**Computed effective electron mass and effective hole mass of selected sheets that contain selenium**

For 8 sheets that contain selenium, the effective electron mass and effective hole mass were calculated with r2SCAN+D3(BJ) using VASP 6.6.1, and the results are given below. The calculations used crystal structures that had been relaxed beforehand with PBE+D3(BJ).

| crystal | form | electron mass (mₑ) | hole mass (mₑ) |
|---|---|---|---|
| GeSn2Se4S2 | 2 layers | 0.34 | 0.4 |
| GaInSe2 | 4 layers | 0.16 | 1.5 |
| InSe | 2 layers | 0.17 | 2.3 |
| AlGaIn2Te2Se2 | 2 layers | 0.23 | 1.7 |
| Bi2Se3 | single layer | 0.13 | 0.7 |
| SnSeS | 5 layers | 0.37 | 0.5 |
| BiSbTe2Se | 3 layers | 0.10 | 1.0 |
| Bi2Sb4Te3Se6 | single layer | 0.12 | 1.1 |

Among these crystals, the effective hole mass is largest for InSe (2.3 mₑ) and smallest for GeSn2Se4S2 (0.4 mₑ). For these crystals, knowing the effective electron mass says little about the effective hole mass. Taking the 3 crystals that contain indium separately, their mean effective hole mass is 1.8 mₑ, compared with 0.7 mₑ for the remaining crystals.